Table: maximum shift of a host atom and defect formation energy of point defects in crystals that contain oxygen

Using the unnamed code at the r2SCAN level, we calculated the maximum shift of a host atom and defect formation energy of 11 point defects in crystals that contain oxygen. The values are listed below.

```
crystal    crystal structure                                      defect  max. shift of a host atom (Å)  defect formation energy (eV)
ZrHfTi2O8               Pmm2   O vacancy (site 5 of 8), cell of 23 atoms                           0.07                           6.6
NiO                 P4_2/mmc                 O vacancy, cell of 31 atoms                           0.12                           4.0
GeSnO4                  Cmmm         Ge-on-Sn antisite, cell of 24 atoms                           0.13                           0.3
SiO2                P4_2/mnm                Si vacancy, cell of 23 atoms                           0.14                          15.0
Al2CoO4               spinel         Al-on-Co antisite, cell of 56 atoms                           0.15                          -2.5
LaLuY2O6                P3m1           Lu interstitial, cell of 31 atoms                           0.37                           4.5
SnO2                P4_2/nmc           Sn interstitial, cell of 25 atoms                           0.39                          10.1
SiGeSnO6                  P1   O vacancy (site 6 of 6), cell of 26 atoms                           0.48                           3.8
PbTiO3                  P4mm   O vacancy (1-fold site), cell of 29 atoms                           0.58                           5.5
LuGaIn2O6                 R3           Lu interstitial, cell of 41 atoms                           0.72                           1.8
Zr3NbO8                 Pmm2  Zr vacancy (site 1 of 2), cell of 23 atoms                           1.11                           8.8
```

No clear trend links the maximum shift of a host atom to the defect formation energy in these results. The maximum shift of a host atom ranges from 0.07 Å for the O vacancy in ZrHfTi2O8 to 1.11 Å for the Zr vacancy in Zr3NbO8.

All defects are neutral, and their energies refer to atoms exchanged with the pure elements.